# Substitution energy, distance to the site's neighbours and change in volume per atom of sulfur-doped crystals

This table gives substitution energy, distance to the site's neighbours and change in volume per atom for 13 sulfur-doped crystals. They were computed in MACE 0.3.16 at the MACE-MPA-0 level.

| crystal | crystal structure | defect | substitution energy (eV) | mean distance to neighbours (Å) | change in volume (%) |
|---|---|---|---|---|---|
| SrCuSb | P6_3/mmc | S-doped, cell of 24 atoms | −0.48 | 2.5604 | −2.47 |
| Cd5Te4Se | Cm | S-doped, cell of 30 atoms | −0.20 | 2.6169 | −2.38 |
| ZnSnSb2 | I-42d | S-doped, cell of 32 atoms | −0.44 | 2.5829 | −1.64 |
| Ag3BiTe4 | C2/m | S-doped, cell of 24 atoms | 0.09 | 2.8972 | −1.60 |
| Al5As4P | R3m | S-doped, cell of 40 atoms | −0.33 | 2.5004 | −0.41 |
| InPd5P | P4/mmm | S-doped, cell of 28 atoms | 1.28 | 2.4723 | 0.42 |
| LiBr | I4/mmm | S-doped, +2% biaxial strain in the (001) plane, cell of 32 atoms | 2.09 | 2.4128 | 0.50 |
| Sn4As3P | Pm-3m | S-doped, cell of 32 atoms | −0.92 | 2.9294 | 0.83 |
| ScN | rock salt | S-doped, cell of 32 atoms | 0.78 | 2.4243 | 2.87 |
| YB2 | P6/mmm | S-doped, cell of 24 atoms | 0.31 | 2.1288 | 3.44 |
| Ca3GeO | Pm-3m | S-doped, cell of 40 atoms | 3.94 | 2.5754 | 3.60 |
| Si3Ge3N8 | R3 | S-doped, cell of 28 atoms | 1.84 | 2.1789 | 5.07 |
| Si2GeN4 | Imma | S-doped, cell of 28 atoms | 3.52 | 2.1796 | 5.16 |

- Where the change in volume per atom is larger, the substitution energy is mostly higher too.
- The tendency does not hold for S-doped Sn4As3P and S-doped Cd5Te4Se. Although the change in volume per atom of S-doped Sn4As3P, 0.83 %, is larger than that of S-doped Cd5Te4Se, −2.38 %, its substitution energy of −0.92 eV is lower than the −0.20 eV of S-doped Cd5Te4Se.
- S-doped YB2 and S-doped LiBr also break the tendency: S-doped YB2 has the larger change in volume per atom (3.44 % against 0.50 %), yet its substitution energy is lower (0.31 eV against 2.09 eV).
- The highest substitution energy in the table belongs to S-doped Ca3GeO, at 3.94 eV, and the lowest to S-doped Sn4As3P, at −0.92 eV.
- The 3 crystals that contain germanium have a mean substitution energy of 3.10 eV, the others one of 0.22 eV.